Results for crystals of space group R-3m: densities of states near the Fermi level

We calculated the densities of states near the Fermi level of 8 crystals of space group R-3m. The calculations used revPBE and were run in SIESTA. All structures come from an earlier relaxation with PBEsol. Unlike the other columns, the mean atomic mass was not calculated. It is taken from the formula.

\begin{tabular}{lrr}
\hline
crystal & DOS within 0.2 eV of the Fermi level (states/eV per atom) & mean atomic mass (u) \\
\hline
Hf2VMn4W & 0.6 & 101.44 \\
TiNb3N4 & 0.5 & 47.83 \\
Ta2BP & 0.4 & 100.92 \\
Ta2VMoC4 & 0.4 & 69.60 \\
Cu4Pt & 0.3 & 89.85 \\
ZrTi2WC4 & 0.3 & 52.36 \\
Hf2CN & 0.2 & 95.75 \\
Zr2Hf3C5 & 0.1 & 77.80 \\
\hline
\end{tabular}

- Hf2VMn4W has the highest density of states near the Fermi level in the table, 0.6 states/eV per atom. Zr2Hf3C5 has the lowest, 0.1 states/eV per atom.
- Across these crystals, the density of states near the Fermi level says little about the mean atomic mass.
- Of the crystals in the table, 4 contain carbon. They average 0.2 states/eV per atom in density of states near the Fermi level. The remaining crystals average 0.5 states/eV per atom.